Computed values of distance to the site's neighbours and maximum gap near the Fermi level for bromine-doped crystals

The following table gives calculated values for the distance to the site's neighbours and maximum gap near the Fermi level of 14 bromine-doped crystals. All values come from PBE calculations performed in the unnamed plane-wave code.

```
crystal      crystal structure                             defect  mean distance to neighbours (Å)  max. gap near the Fermi level (eV)
ScCl3                        –  Br-doped, sheet, cell of 32 atoms                            2.662                               3.589
Lu2TaNbO8                   P2         Br-doped, cell of 24 atoms                            2.605                               3.286
Mg3Zn2O5                  R-3m         Br-doped, cell of 40 atoms                            2.467                               2.068
WSeS                         –  Br-doped, sheet, cell of 36 atoms                            2.657                               1.530
Ga2S3                       Cc         Br-doped, cell of 30 atoms                            2.503                               1.208
InTe                         –  Br-doped, sheet, cell of 36 atoms                            2.914                               1.145
KSbSe2                    P2/c         Br-doped, cell of 32 atoms                            3.259                               0.822
Zn3CdTe2SeS                 Cm         Br-doped, cell of 32 atoms                            2.893                               0.702
Sb2Te3                       –  Br-doped, sheet, cell of 35 atoms                            3.120                               0.589
Zn2Cd2SeS3                P3m1         Br-doped, cell of 32 atoms                            2.816                               0.562
HfSeS                      R3m         Br-doped, cell of 24 atoms                            2.814                               0.415
Ge4Te3S                     Cm         Br-doped, cell of 32 atoms                            2.983                               0.407
PbS                  rock salt         Br-doped, cell of 32 atoms                            3.181                               0.364
Pb4SeS3                   R-3m         Br-doped, cell of 32 atoms                            3.191                               0.314
```

The distance to the site's neighbours ranges from 2.467 Å for Br-doped Mg3Zn2O5 to 3.259 Å for Br-doped KSbSe2. As a rule, those crystals whose distance to the site's neighbours is larger have a maximum gap near the Fermi level that is smaller. Not every crystal fits. Br-doped KSbSe2 has a larger distance to the site's neighbours than Br-doped HfSeS (3.259 Å against 2.814 Å), but a larger maximum gap near the Fermi level (0.822 eV against 0.415 eV).